r2SCAN calculations with VASP 6.6.1 were performed for 8 crystals that contain hafnium, and the resulting density, formation energy, mean nearest-neighbour distance and band gap are given in the table.

```
crystal                density (g/cm³)  formation energy (eV/atom)  mean nearest-neighbour distance (Å)  band gap (eV)
HfSiO4 (P321)                      3.7                     −3.2444                               1.7446           5.11
Ca3ZrHfO7 (I4mm)                   5.0                     −3.4652                               2.1364           3.77
Hf2TiO6 (P-3m1)                    9.1                     −3.5808                               2.1115           2.26
HfSnS4 (Imma)                      5.0                     −1.1119                               2.5490           0.75
HfPdGe (half-Heusler)             10.5                     −0.7961                               2.6374           0.68
ZrHf3NbC3N2 (Imm2)                10.9                     −1.4336                               2.2533           0.00
HfTi3C2N2 (Pmmm)                   7.4                     −1.5366                               2.1541           0.00
Hf2AlW2C3 (P-3m1)                 12.4                     −0.4149                               2.2723           0.00
```

- A mean band gap of 3.71 eV is found for the 3 crystals that contain oxygen, and of 0.29 eV for the others.
- A higher density is generally accompanied by a smaller band gap, although the trend is not strict.
- One counterexample is found in HfPdGe, whose density is higher than that of HfTi3C2N2 (10.5 g/cm³ against 7.4 g/cm³) while its band gap is larger (0.68 eV against 0.00 eV).